The density and mean nearest-neighbour distance of 10 crystals that contain oxygen were calculated with SevenNet-0 by means of SevenNet 0.13.0. The values are reported in the table below. It should be borne in mind that the mean atomic mass is determined by the chemical formula alone and was not calculated.

```
crystal,mean atomic mass (u),density (g/cm³),mean nearest-neighbour distance (Å)
ScBi3Se2O4 (Amm2),89.4,8.2,2.40
Zr3HfO8 (P-42m),48.3,6.9,2.08
Sr3HfSn2O9 (P4/mmm),54.9,6.5,2.23
GeSn3O8 (Pmmm),46.4,6.5,2.02
LuY2ScO6 (P3m1),49.4,6.3,2.22
YAlIn2O6 (R3),44.2,5.9,2.03
Ca2TaSbO6 (I4/m),47.9,5.7,2.12
ZrTi2O6 (Immm),31.4,5.2,2.09
TiV3O8 (Immm),27.4,4.4,1.95
TiVO4 (Pc),27.1,4.3,1.91
```

The mean nearest-neighbour distance ranges from 1.91 Å for TiVO4 to 2.40 Å for ScBi3Se2O4. The mean nearest-neighbour distance tends to be larger where the mean atomic mass is higher. The tendency does not hold for GeSn3O8 and ZrTi2O6. Here GeSn3O8 has the higher mean atomic mass (46.4 u, against 31.4 u for ZrTi2O6), but its mean nearest-neighbour distance, 2.02 Å, is smaller than the 2.09 Å found for ZrTi2O6.

The calculations do not establish that every one of these crystals can be made, and a number of them exist only on paper.